All values in the table are calculated. They cover the volume per atom and maximum atomic spin moment of 10 crystals of three elements and come from PBE runs in VASP 6.6.1.

| crystal | structure | volume per atom (Å³) | max. spin moment of an atom (μB) |
|---|---|---|---|
| SrCr2P2 | Cccm | 18.2 | 2.7 |
| MgGa4Co | I4/mcm | 16.8 | 0.0 |
| HfCr2Pd9 | I4/mmm | 15.4 | 3.1 |
| Ca2Ni12As7 | P-6 | 13.9 | 0.0 |
| TiTaFe6 | P6_3/mmc | 12.7 | 2.0 |
| Co2CuRu3 | Pm | 12.6 | 1.4 |
| Mn3Al4Si2 | C2 | 12.6 | 0.9 |
| NaCoF3 | Cmcm | 11.8 | 2.7 |
| ScMnB2 | P6_3/mmc | 11.3 | 0.5 |
| FeNiO2 | R-3m | 9.5 | 3.4 |

The largest volume per atom belongs to SrCr2P2 (18.2 Å³), the smallest volume per atom to FeNiO2 (9.5 Å³). Knowing the volume per atom of a crystal here says little about its maximum atomic spin moment.